**The minimum direct gaps of crystals of space group P6_3mc from calculation**

This table holds calculated minimum direct gaps for 13 crystals of space group P6_3mc. The calculations used r2SCAN and were run in GPAW 26.7.0. The mean atomic mass is fixed by the formula of each crystal, so it is not an output of the calculations.

| crystal | mean atomic mass (u) | minimum direct gap (eV) |
|---|---|---|
| CsTaSe3 | 110.15 | 0.30 |
| AlGaInAs3 | 72.72 | 0.59 |
| MgHgSe2 | 95.71 | 0.73 |
| LiZnSb | 64.69 | 0.82 |
| ZrC | 51.62 | 0.99 |
| PbS | 119.63 | 1.19 |
| ZnCdSe2 | 83.93 | 1.21 |
| Zn2CdSe3 | 80.01 | 1.34 |
| MgCd2S3 | 57.55 | 2.12 |
| Si2SnC3 | 35.15 | 2.86 |
| Ba3BPO7 | 47.15 | 3.77 |
| Ca2SiO4 | 24.61 | 3.88 |
| TiGeO4 | 30.75 | 4.86 |

Of the crystals in the table, TiGeO4 has the largest minimum direct gap, at 4.86 eV, and CsTaSe3 has the smallest minimum direct gap, at 0.30 eV. Where the mean atomic mass is higher, the minimum direct gap is mostly smaller. Against this trend, PbS has a minimum direct gap of 1.19 eV, which is larger than the 0.59 eV of AlGaInAs3, although its mean atomic mass of 119.63 u is higher than the 72.72 u of AlGaInAs3. Crystals that contain oxygen (3 of them) average 4.17 eV in minimum direct gap, while the others average 1.22 eV.